The values below are calculated, not measured. They give the maximum shift of a host atom and outward shift of the neighbours of 17 point defects in crystals that contain aluminium, from EAM runs in LAMMPS 22 Jul 2025.

| crystal | crystal structure | defect | max. shift of a host atom (Å) | mean outward shift of neighbours (Å) |
|---|---|---|---|---|
| Al5Co2Ni3 | Cmmm | Ni-on-Al antisite (next to 6 Co and 2 Ni), cell of 40 atoms | 0.14 | 0.10 |
| Al3Ni2 | P-3m1 | Ni-on-Al antisite (6-fold site), cell of 30 atoms | 0.18 | 0.07 |
| Al2Cu | I4/mcm | Al-on-Cu antisite, cell of 24 atoms | 0.08 | 0.06 |
| Al3Cu | C2/m | Al-on-Cu antisite, cell of 48 atoms | 0.07 | 0.05 |
| AlAg3 | Cu3Au type | Al-on-Ag antisite, cell of 32 atoms | 0.01 | 0.00 |
| Al6Ag | C2/m | Al-on-Ag antisite, cell of 28 atoms | 0.01 | -0.01 |
| ZrAl2 | P6_3/mmc | Zr vacancy, cell of 35 atoms | 0.07 | -0.02 |
| Al5Ni3 | C2/m | Al vacancy (next to 6 Al and 6 Ni), cell of 31 atoms | 0.16 | -0.02 |
| Al5Co | P2/m | Co vacancy, +2% biaxial strain in the (001) plane, cell of 23 atoms | 0.19 | -0.02 |
| Al6CuPt | P4/mmm | Cu-on-Al antisite (site 1 of 3), cell of 32 atoms | 0.03 | -0.03 |
| Al | P6_3/mmc | Al vacancy (site 2 of 2), cell of 47 atoms | 0.05 | -0.05 |
| Al4Cu | Immm | Al vacancy (next to 8 Al and 4 Cu), cell of 34 atoms | 0.33 | -0.05 |
| MgAl2 | P-3m1 | Al vacancy, cell of 26 atoms | 0.25 | -0.05 |
| Al5Ag2 | R-3m | Al vacancy (site 2 of 3), cell of 27 atoms | 0.11 | -0.05 |
| Al7Cu | C2/m | Al vacancy (site 4 of 4), cell of 31 atoms | 0.11 | -0.06 |
| Al2Co | CdI2 type | Co vacancy, cell of 26 atoms | 0.06 | -0.06 |
| MgAlAu2 | P6_3/mmc | Al vacancy, cell of 31 atoms | 0.20 | -0.20 |

We see no clear link between the maximum shift of a host atom and the outward shift of the neighbours in these data. Of all crystals here, the Ni-on-Al antisite in Al5Co2Ni3 has the largest outward shift of the neighbours. Its value is 0.10 Å. The smallest outward shift of the neighbours belongs to the Al vacancy in MgAlAu2, with -0.20 Å. Group the crystals that contain nickel. There are 3 of them, with a mean outward shift of the neighbours of 0.05 Å. The others average -0.04 Å.